Minimum direct gaps in a set of crystals that contain oxygen

For 11 crystals that contain oxygen the calculated minimum direct gaps are given below. The calculations used RPBE and were run in GPAW. All structures had first been relaxed using PBEsol. The mean atomic mass column comes from the formulas, not from the calculations.

| crystal | minimum direct gap (eV) | mean atomic mass (u) |
|---|---|---|
| SiO2 (P4_12_12) | 5.80 | 20.0 |
| TiSiO4 (Cmmm) | 1.19 | 23.3 |
| Ti2GeSnO6 (Fm-3m) | 1.36 | 38.3 |
| ScZr2AgO6 (I-42m) | 2.23 | 43.1 |
| Sr2NbGaO6 (Fm-3m) | 3.44 | 43.4 |
| GeTeO4 (Cmmm) | 1.66 | 44.0 |
| BaTi2SnO6 (Fm-3m) | 1.62 | 44.8 |
| LiLaSn2O6 (I-42m) | 2.37 | 47.9 |
| SnO2 (P3_121) | 1.99 | 50.2 |
| SnO2 (Pbcn) | 1.43 | 50.2 |
| Ta2O5 (Cmmm) | 2.88 | 63.1 |

Of all entries, SiO2 shows the largest minimum direct gap (5.80 eV) and TiSiO4 the smallest (1.19 eV). Across these crystals, the minimum direct gap does not follow the mean atomic mass in any obvious way. The 3 crystals that contain titanium have a mean minimum direct gap of 1.39 eV, the others one of 2.73 eV.